# Hafnium vacancies: density of states near the Fermi level and defect formation energy

This table holds calculated values for 9 hafnium vacancies. It gives their density of states near the Fermi level and defect formation energy. PBEsol in GPAW 26.7.0 was used.

```
crystal      crystal structure                                                                 defect  DOS within 0.4 eV of the Fermi level (states/eV per atom)  defect formation energy (eV)
MgZrHf2                   Pmm2                             Hf vacancy (site 3 of 4), cell of 23 atoms                                                      1.097                          2.52
Hf5Ga3                P6_3/mcm                             Hf vacancy (8-fold site), cell of 31 atoms                                                      0.801                          1.95
HfMoPb2S4                P-6m2                                           Hf vacancy, cell of 31 atoms                                                      0.396                          4.50
Hf4Al2CN                 P-3m1                             Hf vacancy (next to 3 N), cell of 31 atoms                                                      0.344                          3.53
Hf5NbAl2C4                P3m1                             Hf vacancy (site 3 of 5), cell of 35 atoms                                                      0.320                          5.60
Hf3Te2Se2S2                  –       Hf vacancy (next to 1 S, 3 Se and 2 Te), sheet, cell of 26 atoms                                                      0.259                          5.69
HfC                     I4/mmm  Hf vacancy, +0.5% biaxial strain in the (001) plane, cell of 31 atoms                                                      0.248                          9.49
HfTaC2                    R-3m                                           Hf vacancy, cell of 27 atoms                                                      0.215                          6.53
ZrHf3C2N2               I4/mmm                     Hf vacancy (next to 2 C and 4 N), cell of 31 atoms                                                      0.185                          5.20
```

The defect formation energy is highest for the Hf vacancy in HfC (9.49 eV) and lowest for the Hf vacancy in Hf5Ga3 (1.95 eV). The density of states near the Fermi level and the defect formation energy tend to move in opposite directions. A higher density of states near the Fermi level mostly goes with a lower defect formation energy. One exception is the Hf vacancy in Hf3Te2Se2S2. It has a higher density of states near the Fermi level than the Hf vacancy in ZrHf3C2N2 (0.259 states/eV per atom against 0.185 states/eV per atom), but a higher defect formation energy (5.69 eV against 5.20 eV). The mean defect formation energy is 6.07 eV for the crystals that contain carbon. There are 5 of them. The mean for all other crystals is 3.67 eV. All defects are neutral. Atoms are exchanged with the pure elements.